## Comparing volume per atom and density across crystals of space group Pmmm that contain boron

To get a feel for how such data can be read, we start from a table of 14 crystals of space group Pmmm that contain boron. Their volume per atom and density were calculated with PBE in the unnamed code. We should keep in mind that the mean atomic mass is fixed by the formula and is therefore not a calculated result.

```
crystal,volume per atom (Å³),density (g/cm³),mean atomic mass (u)
CsB5,27.5,1.9,31.2
Hf2Al3B,22.7,5.5,74.8
Nb3CdB,18.0,7.4,80.4
GeB2C3,16.8,2.1,21.7
TaZn2B3,16.6,5.7,57.4
BAs2,15.8,5.6,53.6
ZrB2,14.9,4.2,37.6
BAs,14.6,4.9,42.9
NaB4,14.2,1.6,13.2
CaB6,12.4,2.0,15.0
HfSi2B4,11.0,6.0,39.7
TiB4,9.9,3.1,18.2
SiB5,9.8,2.3,13.7
B,6.8,2.7,10.8
```

The volume per atom and the mean atomic mass generally go up together here: where the volume per atom is larger, the mean atomic mass is usually higher too. An exception can be found in CsB5 and TaZn2B3. With 27.5 Å³, CsB5 has a larger volume per atom than TaZn2B3 with 16.6 Å³, yet its mean atomic mass (31.2 u) is lower than the mean atomic mass of TaZn2B3 (57.4 u). Of all the crystals listed, CsB5 has the largest volume per atom (27.5 Å³) and B the smallest (6.8 Å³). Looking only at the volume per atom, we could hardly tell GeB2C3 (16.8 Å³) from TaZn2B3 (16.6 Å³). Their mean atomic mass, on the other hand, is clearly different, with 21.7 u and 57.4 u.